### Calculated maximum atomic spin moment and mean nearest-neighbour distance of crystals of three elements

Here we consider 12 crystals of three elements and report their maximum atomic spin moment and mean nearest-neighbour distance, which were calculated at the MS2 level with VASP. The column for mean atomic mass is derived from the chemical formula rather than from the calculations.

| crystal | structure | mean atomic mass (u) | max. spin moment of an atom (μB) | mean nearest-neighbour distance (Å) |
|---|---|---|---|---|
| CrReO4 | P-43m | 50.4 | 3.75 | 1.818 |
| BaFeO3 | cubic perovskite | 48.2 | 3.01 | 2.118 |
| ZrCrN2 | P4/mmm | 42.8 | 2.58 | 2.187 |
| Co2AgIr | P4/mmm | 104.5 | 2.15 | 2.648 |
| BaCrO3 | cubic perovskite | 47.5 | 2.00 | 2.115 |
| SrRuS3 | cubic perovskite | 57.0 | 1.51 | 2.561 |
| SrRuO3 | cubic perovskite | 47.3 | 1.37 | 2.137 |
| CdNi2Ru | Heusler | 82.7 | 1.34 | 2.583 |
| NbCrN2 | P-6m2 | 43.2 | 0.95 | 2.104 |
| MgVN2 | P6_3/mmc | 25.8 | 0.88 | 2.070 |
| HfCoSi | half-Heusler | 88.5 | 0.86 | 2.484 |
| CoMoSi | half-Heusler | 61.0 | 0.41 | 2.383 |

At one end of the range stands CrReO4, with a maximum atomic spin moment of 3.75 μB, and at the other CoMoSi, with 0.41 μB. There is no evident connection here between the mean nearest-neighbour distance and the maximum atomic spin moment.